## A comparison of effective electron mass and density among crystals of space group P3m1

This screening covered 15 crystals of space group P3m1. Their effective electron mass and density were computed with PBE in GPAW and are collected in the table. Mean atomic masses were not computed in this study but derived from the formulas.

```
crystal	mean atomic mass (u)	electron mass (mₑ)	density (g/cm³)
Si7GeC8	22.83	0.36	3.518
Si5GeC6	23.76	0.46	3.637
Si7SnC8	25.71	0.39	3.800
Zn2GeO3	41.90	0.27	5.094
Zn2CdS3	56.56	0.15	4.270
MgCdSeS	61.94	0.15	3.919
ZnSe	72.18	0.09	5.103
CdS	72.23	0.12	4.634
MgHgS2	72.25	0.12	4.797
Sr3SiSe	73.98	0.19	3.455
Ge3TeSeS	76.09	0.35	5.271
Zn4TeSe3	78.25	0.08	5.201
BeCdTeSe	82.00	0.11	5.237
Zn4Te3Se	90.41	0.09	5.386
Zn2Cd3HgTe6	119.51	0.04	5.872
```

The effective electron mass ranges from 0.04 mₑ for Zn2Cd3HgTe6 to 0.46 mₑ for Si5GeC6. There is a general trend for the mean atomic mass to fall as the effective electron mass rises, although it does not hold for every crystal.

Ge3TeSeS goes against the trend when set beside ZnSe. Its effective electron mass is larger, 0.35 mₑ against 0.09 mₑ, while its mean atomic mass is higher, 76.09 u against 72.18 u. Mean effective electron mass: 0.40 mₑ for the 3 crystals that contain carbon, 0.15 mₑ for all others.

Whether all of these crystals can be made is not something calculations of this kind can answer. Some of them exist only on paper.